### Calculated elastic constant C12 and elastic constant C44 for crystals that contain hafnium

For 10 crystals that contain hafnium we computed the elastic constant C12 and elastic constant C44 with PBEsol in VASP 6.6.1, and the results are collected in the table.

\begin{tabular}{lrr}
\hline
crystal & C12 (GPa) & C44 (GPa) \\
\hline
CsRbHfI6 (F-43m) & 9 & 8 \\
HfRuSi (half-Heusler) & 139 & 33 \\
KLaHfO4 (P4/nmm) & 34 & 38 \\
Sr2HfNbO6 (P4/mmm) & 81 & 68 \\
HfPdGe (half-Heusler) & 125 & 80 \\
HfIrSb (half-Heusler) & 125 & 81 \\
HfNiGe (P6\_3mc) & 126 & 107 \\
HfCo3 (Cu3Au type) & 169 & 116 \\
HfTaN2 (P-3m1) & 153 & 204 \\
Hf2TiC2N (P-3m1) & 132 & 212 \\
\hline
\end{tabular}

Sorted from the highest elastic constant C12 to the lowest elastic constant C12, the list starts with HfCo3 at 169 GPa and ends with CsRbHfI6 at 9 GPa. Crystals with a higher elastic constant C44 tend to have a higher elastic constant C12 as well, though this is not a strict rule. Compare HfIrSb with HfRuSi. Although HfIrSb has a higher elastic constant C44 (81 GPa versus 33 GPa), its elastic constant C12 is lower (125 GPa versus 139 GPa).